## Crystals of space group Pm that contain selenium: minimum direct gap, effective electron mass and volume per atom

The table lists the minimum direct gap, effective electron mass and volume per atom of 16 crystals of space group Pm that contain selenium, calculated with PBEsol in VASP.

```
crystal        minimum direct gap (eV)  electron mass (mₑ)  volume per atom (Å³)
Zn3HgSe4                          0.41                0.05                 23.92
ZnCd3Se4                          0.59                0.06                 26.68
Zn5HgSe6                          0.59                0.06                 23.41
ZnCdCu4Si2Se8                     0.42                0.08                 21.39
MgCdCu4Si2Se8                     0.59                0.09                 21.82
MgCd5Se3S3                        0.92                0.11                 26.09
Mg3Zn5Se8                         1.64                0.13                 23.80
Zn8Cd2TeSeS8                      0.57                0.14                 21.44
Mg3CdTe2Se2                       1.14                0.15                 30.04
Mg3HgSeS3                         1.31                0.18                 24.04
In4TeSeS2                         1.10                0.26                 25.96
Ge2SeSO6                          2.71                0.67                 15.59
La8Te3Se3N4                       0.67                0.69                 26.01
La8Se3N4O3                        1.44                0.85                 21.62
Al4SeS3                           1.82                0.94                 23.45
Cd2SeSO6                          3.31                0.99                 13.10
```

The minimum direct gap of Cd2SeSO6 is the largest in the table, at 3.31 eV, and that of Zn3HgSe4 the smallest, at 0.41 eV. On the whole, the minimum direct gap rises with the effective electron mass.

Compare La8Te3Se3N4 with Mg3Zn5Se8: the effective electron mass is 0.69 mₑ against 0.13 mₑ, so larger for La8Te3Se3N4, while the minimum direct gap of La8Te3Se3N4 is smaller, 0.67 eV against 1.64 eV. Averaged over the 3 crystals that contain oxygen, the minimum direct gap is 2.49 eV. The remaining crystals average 0.91 eV.